Crystals of space group P3m1: effective hole mass and minimum direct gap

This table contains calculated values of effective hole mass and minimum direct gap for 10 crystals of space group P3m1. The calculations used PBEsol and were carried out in the unnamed code.

```json
[
  {"crystal": "YGaP2", "hole mass (mₑ)": 1.280, "minimum direct gap (eV)": 1.10},
  {"crystal": "Al4GaIn7N12", "hole mass (mₑ)": 0.213, "minimum direct gap (eV)": 0.47},
  {"crystal": "ScAl2Ga3As6", "hole mass (mₑ)": 0.257, "minimum direct gap (eV)": 0.87},
  {"crystal": "Mg3Zn2GeO6", "hole mass (mₑ)": 2.851, "minimum direct gap (eV)": 1.27},
  {"crystal": "Mg2ZnCdSe4", "hole mass (mₑ)": 0.388, "minimum direct gap (eV)": 1.26},
  {"crystal": "Mg2ZnCdS4", "hole mass (mₑ)": 0.571, "minimum direct gap (eV)": 1.92},
  {"crystal": "Mg3Zn3SeS5", "hole mass (mₑ)": 0.424, "minimum direct gap (eV)": 1.81},
  {"crystal": "Zn2GeO3", "hole mass (mₑ)": 2.364, "minimum direct gap (eV)": 0.79},
  {"crystal": "KLuZnH6", "hole mass (mₑ)": 0.371, "minimum direct gap (eV)": 1.38},
  {"crystal": "Mg2ZnCdO4", "hole mass (mₑ)": 1.063, "minimum direct gap (eV)": 0.95}
]
```

Effective hole mass ranges from 0.213 mₑ for Al4GaIn7N12 to 2.851 mₑ for Mg3Zn2GeO6. Sorting the entries by minimum direct gap does not produce any recognizable order in effective hole mass.

For Mg2ZnCdO4 1.063 mₑ, Mg2ZnCdS4 0.571 mₑ, Mg2ZnCdSe4 0.388 mₑ, which differ only in one element taken from successive periods of the same group, each step down the group lowers the effective hole mass. The minimum direct gap is almost equal for Mg3Zn2GeO6 (1.27 eV) and Mg2ZnCdSe4 (1.26 eV). The effective hole mass, however, differs clearly: 2.851 mₑ against 0.388 mₑ.